## Crystals of three elements compared by effective hole mass and effective electron mass

We calculated the effective hole mass and effective electron mass for 8 crystals of three elements with PBE in CP2K 2026.2, and the results are listed below. One column is different from the rest: the mean atomic mass follows from the formula and is not a calculated result.

| crystal | hole mass (mₑ) | mean atomic mass (u) | electron mass (mₑ) |
|---|---|---|---|
| SrCu2O2 (I4_1/amd) | 0.72 | 49.3 | 1.320 |
| Ta3NbO10 (Pm) | 2.09 | 56.8 | 0.660 |
| TiFeTe (half-Heusler) | 1.24 | 77.1 | 0.658 |
| CuRhO2 (R-3m) | 2.13 | 49.6 | 0.523 |
| Sr4Se3S (Pm-3m) | 0.43 | 77.4 | 0.379 |
| TaTlO4 (Cmc2_1) | 3.31 | 74.9 | 0.379 |
| LuGaO3 (C2/m) | 1.26 | 58.5 | 0.340 |
| Al3GaO6 (Cm) | 0.74 | 24.7 | 0.331 |

Of all the crystals in the table, TaTlO4 has the largest effective hole mass, 3.31 mₑ, and Sr4Se3S has the smallest, 0.43 mₑ. If you compare the effective hole mass with the mean atomic mass, no clear pattern shows up in this table.